Crystals that contain zirconium compared by formation energy, density and mean nearest-neighbour distance

We report formation energy, density and mean nearest-neighbour distance of 18 crystals that contain zirconium, all computed with SevenNet-l3i5 using SevenNet.

```
crystal      structure  formation energy (eV/atom)  density (g/cm³)  mean nearest-neighbour distance (Å)
ZrHfTi2Si4          Pm                       -0.81             6.06                               2.5492
Zr3HfNi7Ge6       R-3m                       -0.68             8.87                               2.5138
Zr2HfTiS8         Amm2                       -1.35             3.86                               2.4471
Zr2Hf3C5          Immm                       -0.94            10.07                               2.3317
Zr2CN             C2/c                       -1.34             6.78                               2.3251
ZrHfCN             R3m                       -1.40             9.87                               2.3011
Zr2HfCN2          Imm2                       -1.51             8.96                               2.2911
Sr3Zr2NbO9      P4/mmm                       -3.03             5.22                               2.2367
SrCaZrTiO6       F-43m                       -3.12             4.55                               2.1525
SrSc2ZrO6        I-42m                       -3.18             4.74                               2.1481
KScZr2O6          Amm2                       -2.98             4.12                               2.1134
ZrHf3O8             P1                       -3.50             8.83                               2.0874
MgZr2O5           Cmcm                       -3.16             4.26                               2.0528
Zr2HfGeO8        P-42m                       -2.97             7.00                               1.9674
ZrHfTi2O8         P422                       -3.20             6.37                               1.9301
ZrTi2SnO8          I-4                       -2.68             5.43                               1.9107
ZrHfTi2O8        I-4m2                       -3.16             5.47                               1.8663
ZrSiO4        I4_1/amd                       -3.09             4.48                               1.7282
```

ZrHfTi2Si4 has the largest mean nearest-neighbour distance (2.5492 Å), ZrSiO4 the smallest (1.7282 Å). Crystals with a larger mean nearest-neighbour distance mostly have a higher formation energy as well. The trend does not hold for SrSc2ZrO6 and ZrTi2SnO8: with a larger mean nearest-neighbour distance (2.1481 Å against 1.9107 Å), SrSc2ZrO6 has a lower formation energy (-3.18 eV/atom against -2.68 eV/atom). Such calculations do not show whether all of these crystals can be made, and some exist only on paper.